### Calculated mean nearest-neighbour distance and density of crystals of space group P6/mmm

The following table gives mean nearest-neighbour distance and density for 13 crystals of space group P6/mmm. The values were obtained with PET-OMAD-S, as implemented in UPET. The column with the mean atomic mass follows from the formula alone.

```
crystal   mean nearest-neighbour distance (Å)  density (g/cm³)  mean atomic mass (u)
Mg2AlB6                                1.9751            2.857                 15.61
HfTi3B8                                1.9536            6.455                 34.05
NaSb3O9                                2.0119            4.710                 40.94
KAs4BrO6                               2.0867            3.901                 42.89
WMoO6                                  1.8999            5.205                 46.97
TaMo2B6                                1.9694            9.228                 48.63
RbK3Se2                                3.4146            2.538                 60.12
KYCu10                                 2.5335            7.186                 63.62
LuB2                                   2.0957            9.961                 65.53
TaC2                                   2.0253           12.825                 68.32
LaRu3B2                                2.3233            9.617                 77.29
BaGa5                                  2.8396            6.165                 80.99
CaHg5                                  3.0314           11.403                173.84
```

The density ranges from 2.538 g/cm³ for RbK3Se2 to 12.825 g/cm³ for TaC2. Crystals with a higher mean atomic mass mostly have a higher density as well. RbK3Se2 and HfTi3B8 run against this tendency. The mean atomic mass is 60.12 u for RbK3Se2 and 34.05 u for HfTi3B8, but the density of RbK3Se2, 2.538 g/cm³, is lower than that of HfTi3B8, 6.455 g/cm³. The volume per atom is 39.326 Å³ for RbK3Se2 and 8.759 Å³ for HfTi3B8. This difference explains why RbK3Se2 is the less dense crystal despite its heavier atoms. Averaged over the 3 crystals that contain potassium, the density is 4.542 g/cm³, compared with 7.843 g/cm³ for the rest.